Table of change in volume per atom, maximum gap near the Fermi level and distance to the site's neighbours for point defects in crystals that contain nitrogen

Here we look at 18 point defects in crystals that contain nitrogen. Their change in volume per atom, maximum gap near the Fermi level and distance to the site's neighbours were calculated in VASP with PBEsol, and the table below shows the results.

| crystal | crystal structure | defect | change in volume (%) | max. gap near the Fermi level (eV) | mean distance to neighbours (Å) |
|---|---|---|---|---|---|
| MgGeN2 | P3m1 | Sb-doped, +2% biaxial strain in the (0001) plane, cell of 36 atoms | 0.655 | 0.2 | 1.94 |
| Ga3InN4 | P3m1 | 8.33% Sn | 2.762 | 0.3 | 2.09 |
| InAlN2 | Cm | 25% O | 2.017 | 0.3 | 2.09 |
| ScAlIn2N4 | Pm | 25% O | 1.736 | 0.4 | 2.15 |
| Sc2InN3 | I4/mmm | Al-doped, cell of 30 atoms | -1.396 | 0.6 | 2.17 |
| Y2ScInN4 | R3m | 6.25% C | 0.716 | 0.6 | 2.36 |
| YScInN3 | Imm2 | O-doped, cell of 30 atoms | -0.080 | 1.2 | 2.39 |
| GaAl3N4 | Cm | 16.7% Pb, +2.4% biaxial strain in the (001) plane | 4.462 | 1.4 | 2.21 |
| Zr3Ge3N8 | C2 | Ga-doped, cell of 28 atoms | 0.841 | 1.6 | 2.01 |
| Al6GaN7 | R3m | 16.7% Si | -1.263 | 1.7 | 1.84 |
| GaN | wurtzite | Ca-doped, cell of 36 atoms | 2.661 | 1.8 | 2.23 |
| Ga3AlN4 | P-43m | 8.33% Sn | 2.891 | 1.9 | 2.09 |
| ScAl3N4 | P3m1 | Cd-doped, cell of 32 atoms | 2.844 | 2.3 | 2.18 |
| GaAlN2 | P-4m2 | 25% Ge | 0.987 | 2.4 | 1.93 |
| Ga2B3N5 | Cm | Zn-doped, cell of 30 atoms | -0.381 | 2.7 | 1.94 |
| MgSiN2 | Pna2_1 | Ag-doped, cell of 32 atoms | 1.134 | 3.1 | 2.23 |
| AlN | rock salt | 6.25% C | 1.082 | 4.1 | 2.03 |
| BN | wurtzite | C-doped, cell of 48 atoms | 0.609 | 4.6 | 1.58 |

If you compare the distance to the site's neighbours with the maximum gap near the Fermi level, you will not find a consistent pattern in this table. Averaged over the 6 crystals that contain indium, the maximum gap near the Fermi level comes to 0.6 eV, compared with 2.3 eV for the rest of the table.